# Calculated band gaps for crystals of space group P3m1

Table of band gaps for 7 crystals of space group P3m1. The calculations were done in FLEUR with LDA (VWN). Structures come from an earlier relaxation with r2SCAN. Mean atomic mass is worked out from the formula, not computed in the runs.

\begin{tabular}{lrr}
\hline
crystal & mean atomic mass (u) & band gap (eV) \\
\hline
AlBN2 & 16.5 & 4.2 \\
AlBP2 & 24.9 & 0.4 \\
InBP2 & 46.9 & 0.0 \\
AlGa2P3 & 43.2 & 1.5 \\
Hg6Te3Se2S & 148.0 & 0.0 \\
TiNb2WC4 & 58.2 & 0.0 \\
GaBP2 & 35.6 & 0.3 \\
\hline
\end{tabular}

Mean atomic mass and band gap tend to move in opposite directions here: where the mean atomic mass is higher, the band gap is mostly smaller. AlGa2P3 and AlBP2 don't fit this. The mean atomic mass of AlGa2P3 is higher (43.2 u vs. 24.9 u), but its band gap of 1.5 eV is larger than the 0.4 eV of AlBP2. In the series AlBP2 0.4 eV, GaBP2 0.3 eV, InBP2 0.0 eV, one element moves down its group and the band gap decreases at every step.